Calculated surface energy, mean nearest-neighbour distance and density of states near the Fermi level of films with (110) faces

For each of 16 films with (110) faces, surface energy, mean nearest-neighbour distance and density of states near the Fermi level are given. These were obtained with PBE, run in SIESTA.

```
crystal       crystal structure    film  surface energy (J/m²)  mean nearest-neighbour distance (Å)  DOS within 0.2 eV of the Fermi level (states/eV per atom)
LaC2(110)                I4/mmm  11.0 Å                    0.6                                1.766                                                       0.37
NiRu(110)                P4/mmm  12.8 Å                    2.7                                2.545                                                       1.61
InTe(110)             rock salt  11.1 Å                    0.3                                3.098                                                       0.52
IrO2(110)                rutile  12.6 Å                    1.6                                1.970                                                       0.64
Ni2AuSn(110)            Heusler   4.4 Å                    1.2                                2.622                                                       0.68
Ti2ZnSn(110)               Pmmm   9.5 Å                    1.3                                2.810                                                       1.11
Co(110)                     fcc   5.0 Å                    2.9                                2.398                                                       1.23
TiRu(110)             CsCl type   8.7 Å                    2.7                                2.606                                                       0.74
Li(110)                     fcc   7.6 Å                    0.6                                3.003                                                       0.45
WMoN(110)                I4_1md   7.5 Å                    2.8                                2.033                                                       0.60
Zn2NiCu(110)             P4/mmm   3.8 Å                    1.8                                2.483                                                       0.48
VPt2(110)                  Immm   8.9 Å                    2.2                                2.613                                                       1.18
Ta(110)                     bcc  16.3 Å                    2.6                                2.826                                                       1.32
CdTe(110)             rock salt  10.7 Å                    0.4                                2.979                                                       0.36
TiNiCu(110)                I4mm   8.9 Å                    2.0                                2.456                                                       0.62
In(110)                     bcc  21.5 Å                    0.3                                3.275                                                       0.44
```

A higher surface energy mostly goes with a higher density of states near the Fermi level here. The trend is not followed by WMoN(110) and Ti2ZnSn(110). The surface energy of WMoN(110) is higher (2.8 J/m², against 1.3 J/m² for Ti2ZnSn(110)), while the density of states near the Fermi level of WMoN(110), at 0.60 states/eV per atom, is lower than the 1.11 states/eV per atom of Ti2ZnSn(110). Another exception is given by LaC2(110) and InTe(110). The surface energy of LaC2(110) is higher, at 0.6 J/m² against 0.3 J/m², but its density of states near the Fermi level of 0.37 states/eV per atom is lower than that of InTe(110), which is 0.52 states/eV per atom.